## Formation energy and net spin moment per atom across crystals of space group R-3m

Using VASP 6.6.1 and PBEsol, the formation energy and net spin moment per atom were calculated for 10 crystals of space group R-3m, as listed in the table below. The column for the mean atomic mass is taken from the formula rather than from the calculations.

| crystal | formation energy (eV/atom) | net moment per atom (μB) | mean atomic mass (u) |
|---|---|---|---|
| FeO | -0.9409 | 0.0 | 36 |
| CoIr3W2 | 0.1353 | 0.2 | 167 |
| Al2Fe3Mo3 | -0.0771 | 0.2 | 64 |
| Co3PtGeS2 | -0.1331 | 0.4 | 73 |
| Cs2NaCoF6 | -2.4443 | 0.4 | 46 |
| Li2VMn3O8 | -2.0452 | 0.6 | 26 |
| Co3NiPd4 | 0.1009 | 1.0 | 83 |
| Al2FeCo4Mo | -0.2700 | 1.0 | 55 |
| Mn2ZnNi4Si | -0.2874 | 1.0 | 55 |
| Y2Fe17C3 | -0.1031 | 1.4 | 53 |

The highest formation energy belongs to CoIr3W2, and the lowest to Cs2NaCoF6. The mean atomic mass mostly rises along with the formation energy. Y2Fe17C3 and Al2FeCo4Mo go against this: Y2Fe17C3 has a formation energy of -0.1031 eV/atom and Al2FeCo4Mo one of -0.2700 eV/atom, but the mean atomic mass is 53 u for Y2Fe17C3 and 55 u for Al2FeCo4Mo, so that of Y2Fe17C3 is lower.